Calculations with optB88-vdW in VASP give the formation energy and density of states near the Fermi level of the 10 crystals that contain molybdenum listed in the table below. One column stands apart: the mean atomic mass is fixed by the formula and is not a result of the calculations.

| crystal | structure | formation energy (eV/atom) | DOS within 0.2 eV of the Fermi level (states/eV per atom) | mean atomic mass (u) |
|---|---|---|---|---|
| TaMoN2 | P6_3/mmc | -0.84 | 0.34 | 76.2 |
| WMoN2 | P6_3/mmc | -0.46 | 0.37 | 77.0 |
| VMoN | I4_1md | -0.72 | 0.49 | 53.6 |
| Ta3Mo5 | Im-3m | -0.16 | 0.52 | 127.8 |
| W2Mo | I4/mmm | 0.00 | 0.54 | 154.5 |
| WMoN | I4_1md | -0.31 | 0.64 | 97.9 |
| CoMo | Pmma | -0.01 | 0.95 | 77.4 |
| AlRu2Mo | Heusler | -0.30 | 0.98 | 81.3 |
| MoN | zinc blende | -0.25 | 1.07 | 55.0 |
| CoMo | CsCl type | 0.26 | 1.66 | 77.4 |

The formation energy spans a range from -0.84 eV/atom for TaMoN2 up to 0.26 eV/atom for CoMo (CsCl type). Crystals with a higher density of states near the Fermi level tend to have a higher formation energy as well, though the rule is not without exceptions. One departure from the rule is found in AlRu2Mo, whose density of states near the Fermi level of 0.98 states/eV per atom is higher than the 0.54 states/eV per atom of W2Mo, while its formation energy of -0.30 eV/atom is lower than the 0.00 eV/atom of W2Mo. The comparison of WMoN with Ta3Mo5 likewise runs against the trend. The density of states near the Fermi level of WMoN is higher (0.64 states/eV per atom versus 0.52 states/eV per atom), but its formation energy of -0.31 eV/atom is lower than the -0.16 eV/atom of Ta3Mo5.